# Formation energy, mean nearest-neighbour distance and density of crystals of space group P-6m2 that contain selenium

We report here the formation energy, mean nearest-neighbour distance and density of 9 crystals of space group P-6m2 that contain selenium, each calculated with PET-OMat-S in UPET 0.3.1.

| crystal | formation energy (eV/atom) | mean nearest-neighbour distance (Å) | density (g/cm³) |
|---|---|---|---|
| Ca3SeS2 | −2.043 | 2.88 | 3.0 |
| Ba3Te2Se | −1.827 | 3.47 | 4.9 |
| Sr3Te2Se | −1.776 | 3.29 | 4.6 |
| Ca3Te2Se | −1.692 | 3.12 | 4.1 |
| BaV2PbSe6 | −0.823 | 2.71 | 6.2 |
| La2BeSb2Se | −0.670 | 2.74 | 4.6 |
| Pb3Te2Se | −0.416 | 3.22 | 7.8 |
| Zn2TeSe | −0.250 | 2.76 | 6.4 |
| Ni2SeS | −0.239 | 2.42 | 6.6 |

A higher formation energy is, for most entries, accompanied by a higher density. Exceptions do occur. Ca3Te2Se has a higher formation energy than Ba3Te2Se (−1.692 eV/atom against −1.827 eV/atom), yet its density is lower (4.1 g/cm³ against 4.9 g/cm³). The density grows steadily down the group: Ca3Te2Se 4.1 g/cm³, Sr3Te2Se 4.6 g/cm³, Ba3Te2Se 4.9 g/cm³.